Calculated band gaps of crystals of space group Pmmm

GPAW calculations with HSE06@PBE gave the band gaps of the 17 crystals of space group Pmmm in the table. Geometries come from an earlier relaxation with PBEsol. The mean atomic mass follows directly from each formula and is not an output of the calculations.

| crystal | mean atomic mass (u) | band gap (eV) |
|---|---|---|
| CsPbI2Br | 134.76 | 2.81 |
| CsCdI2Br | 115.80 | 2.22 |
| Cs2Pb2Br3Cl3 | 102.63 | 2.08 |
| CsCaI2Br | 101.34 | 4.77 |
| Cs2SnPbBr3Cl3 | 93.78 | 1.35 |
| K2SnPbIBr5 | 93.05 | 1.03 |
| Ba5CdO6 | 74.59 | 2.81 |
| BaSrZrHfO6 | 59.07 | 5.28 |
| Y3InN4 | 54.70 | 1.99 |
| RbMgHBr2 | 54.12 | 5.20 |
| BaMgZrHfO6 | 52.73 | 3.52 |
| KMgHBr2 | 44.84 | 5.25 |
| NaMgHBr2 | 41.62 | 4.77 |
| YAl2InN4 | 39.21 | 2.07 |
| Zr2SiGeO8 | 34.26 | 3.29 |
| Mg2ZnO3 | 27.00 | 4.31 |
| LiAlS2 | 24.51 | 1.53 |

- No crystal in the table exceeds BaSrZrHfO6 in band gap (5.28 eV), and none falls below K2SnPbIBr5 (1.03 eV).
- Here the mean atomic mass gives no clear indication of the band gap.
- Averaged over the 3 crystals that contain hydrogen, the band gap is 5.07 eV, against 2.79 eV for the rest.
- Although Cs2Pb2Br3Cl3 and CsCaI2Br almost match in mean atomic mass, at 102.63 u and 101.34 u, their band gaps differ clearly, at 2.08 eV and 4.77 eV.
- In the series NaMgHBr2 4.77 eV, KMgHBr2 5.25 eV, RbMgHBr2 5.20 eV, where one element moves down its group, the band gap does not change in one direction only.

Some of these crystals exist only on paper, and calculations of this kind do not show which of them can be made.